## Films that contain germanium: work function and density of states near the Fermi level

Below are the work function and density of states near the Fermi level of 10 films that contain germanium. None of these numbers are measured. They come from r2SCAN+rVV10 calculations done in VASP. Before these calculations, the structures had been relaxed with a different method, PBEsol.

| crystal | crystal structure | film | work function (eV) | DOS within 0.2 eV of the Fermi level (states/eV per atom) |
|---|---|---|---|---|
| TiSiGe(001) | C2/c | 4.3 Å | 3.93 | 0.690 |
| HfTiGe2(010) | Amm2 | 7.6 Å | 3.94 | 0.677 |
| Ta3Ga2Si3Ge(001) | – | 13 Å, Ga at the surface | 4.14 | 0.419 |
| NbGe2(0001) | P6_222 | 4.5 Å | 4.39 | 0.656 |
| Pt4Si2GePb(001) | – | 7 Å, Pb at the surface | 4.44 | 0.359 |
| Ni2SiGe(010) | Pmc2_1 | 5.6 Å | 4.45 | 0.611 |
| TiPt4Si2Ge(100) | – | 10 Å, Ti at the surface | 4.56 | 0.431 |
| CdGeTe2(100) | – | 12 Å, Cd at the surface | 4.63 | 0.251 |
| TiGe2(010) | Fddd | 6.4 Å | 4.71 | 0.455 |
| Ge3C(10-10) | P6_3mc | 9.3 Å | 4.92 | 0.302 |

Crystals with a higher density of states near the Fermi level tend to have a smaller work function, though this is a tendency rather than a strict rule. Ni2SiGe(010) and Ta3Ga2Si3Ge(001) are a case where the trend breaks. Although Ni2SiGe(010) has the higher density of states near the Fermi level, at 0.611 states/eV per atom versus 0.419 states/eV per atom, its work function is larger, at 4.45 eV versus 4.14 eV. Looking at the density of states near the Fermi level, the range runs from 0.251 states/eV per atom for CdGeTe2(100) up to 0.690 states/eV per atom for TiSiGe(001).